8 sheets that contain selenium are listed below with their band gap and electron affinity. All values were calculated with LDA in GPAW 26.7.0. The crystal structures were relaxed beforehand with r2SCAN+rVV10.

```json
[
  {"crystal": "SnSe", "form": "single layer", "band gap (eV)": 1.02, "electron affinity (eV)": 3.7},
  {"crystal": "Sn2TeSe", "form": "single layer", "band gap (eV)": 0.94, "electron affinity (eV)": 3.6},
  {"crystal": "Ge2TeSe", "form": "2 layers", "band gap (eV)": 0.89, "electron affinity (eV)": 3.7},
  {"crystal": "GeSnSeS", "form": "2 layers", "band gap (eV)": 0.87, "electron affinity (eV)": 4.2},
  {"crystal": "PtSnSe4", "form": "single layer", "band gap (eV)": 0.80, "electron affinity (eV)": 4.8},
  {"crystal": "Ge2Sb2Se5", "form": "single layer", "band gap (eV)": 0.52, "electron affinity (eV)": 5.0},
  {"crystal": "Ge2Bi2Se5", "form": "2 layers", "band gap (eV)": 0.42, "electron affinity (eV)": 5.1},
  {"crystal": "Sb4Te3Se3", "form": "2 layers", "band gap (eV)": 0.23, "electron affinity (eV)": 4.8}
]
```

In most cases, the electron affinity is smaller where the band gap is larger. Ge2Sb2Se5 has a larger band gap than Sb4Te3Se3 (0.52 eV against 0.23 eV). Its electron affinity is nevertheless larger: 5.0 eV against 4.8 eV. Mean band gap: 0.91 eV for the 4 crystals that contain tin, 0.52 eV for the rest.